Computed electron affinity, ionisation energy and minimum direct gap of selected films with (010) faces

Unnamed-code calculations at the HSEsol level gave the electron affinity, ionisation energy and minimum direct gap of 9 films with (010) faces shown in the table. Structural relaxation had been carried out beforehand with PBEsol.

```json
[
  {"crystal": "TiPtSi(010)", "crystal structure": "Pnma", "film": "3.8 Å", "electron affinity (eV)": 4.4, "ionisation energy (eV)": 4.58, "minimum direct gap (eV)": 0.213},
  {"crystal": "Sc3AlN4(010)", "crystal structure": "C2/m", "film": "4.6 Å", "electron affinity (eV)": 2.8, "ionisation energy (eV)": 4.00, "minimum direct gap (eV)": 1.238},
  {"crystal": "YScN2(010)", "crystal structure": "C2/m", "film": "6.6 Å", "electron affinity (eV)": 1.6, "ionisation energy (eV)": 3.52, "minimum direct gap (eV)": 1.898},
  {"crystal": "ZrTiPb2O6(010)", "crystal structure": "Amm2", "film": "4.0 Å", "electron affinity (eV)": 3.3, "ionisation energy (eV)": 5.75, "minimum direct gap (eV)": 2.511},
  {"crystal": "BaSrZn2S2O2(010)", "crystal structure": "Amm2", "film": "5.8 Å", "electron affinity (eV)": 2.3, "ionisation energy (eV)": 5.48, "minimum direct gap (eV)": 3.171},
  {"crystal": "Na2Ag3Cl5(010)", "crystal structure": "C2/m", "film": "7.9 Å", "electron affinity (eV)": 2.9, "ionisation energy (eV)": 6.24, "minimum direct gap (eV)": 3.389},
  {"crystal": "NaLi2Sc3N3Cl3(010)", "crystal structure": "Cm", "film": "15.0 Å", "electron affinity (eV)": 1.7, "ionisation energy (eV)": 5.59, "minimum direct gap (eV)": 3.909},
  {"crystal": "HfTiO4(010)", "crystal structure": "Pc", "film": "14.8 Å", "electron affinity (eV)": 3.9, "ionisation energy (eV)": 8.44, "minimum direct gap (eV)": 4.622},
  {"crystal": "NbAlO4(010)", "crystal structure": "Pnc2", "film": "4.6 Å", "electron affinity (eV)": 4.5, "ionisation energy (eV)": 10.01, "minimum direct gap (eV)": 5.546}
]
```

Crystals with a higher ionisation energy mostly also have a larger minimum direct gap. The trend is broken by TiPtSi(010) and YScN2(010). With 4.58 eV, TiPtSi(010) has a higher ionisation energy than YScN2(010) with 3.52 eV, but the minimum direct gap of TiPtSi(010) (0.213 eV) is smaller than that of YScN2(010) (1.898 eV).